# Computed mean nearest-neighbour distance, minimum optical phonon frequency and shear modulus of selected crystals of two elements

Listed below are the calculated mean nearest-neighbour distance, minimum optical phonon frequency and shear modulus of 15 crystals of two elements. The calculations were done with PBEsol in the unnamed plane-wave code.

```
crystal,structure,mean nearest-neighbour distance (Å),min. optical phonon at Γ (cm⁻¹),shear modulus (GPa)
Ge7C,Pmn2_1,2.2302,42,50
ZrCo2,cubic Laves,2.5434,106,100
TaPd3,I4/mmm,2.7391,128,100
Ta2Mo3,I4/mmm,2.7299,93,107
TaNb2,I4/mmm,2.8281,152,47
Pt5Rh,P4/mmm,2.7276,54,85
Ta5Nb,P2/m,2.8310,64,63
ThSb2,P4/nmm,3.1538,48,32
PdRh2,Immm,2.6722,142,124
WSi2,P6_222,2.5609,155,158
Pt2B,Pnnm,2.1482,60,62
MoPb2,P6_222,2.9531,50,47
SiGe9,I-4m2,2.4407,61,51
ZrO2,fluorite,2.1928,247,111
ZrPb2,Cmcm,3.0781,45,35
```

At the two ends of the range in minimum optical phonon frequency are ZrO2, with 247 cm⁻¹, and Ge7C, with 42 cm⁻¹. Looking down the table, one sees that the shear modulus mostly follows the minimum optical phonon frequency: crystals with a higher minimum optical phonon frequency usually have a higher shear modulus. The trend does not hold for TaNb2 and Pt5Rh. Although TaNb2 has the higher minimum optical phonon frequency of the two (152 cm⁻¹ against 54 cm⁻¹), its shear modulus is lower than that of Pt5Rh (47 GPa against 85 GPa). The minimum optical phonon frequency hardly distinguishes TaNb2 (152 cm⁻¹) from WSi2 (155 cm⁻¹), but the shear modulus does: 47 GPa against 158 GPa.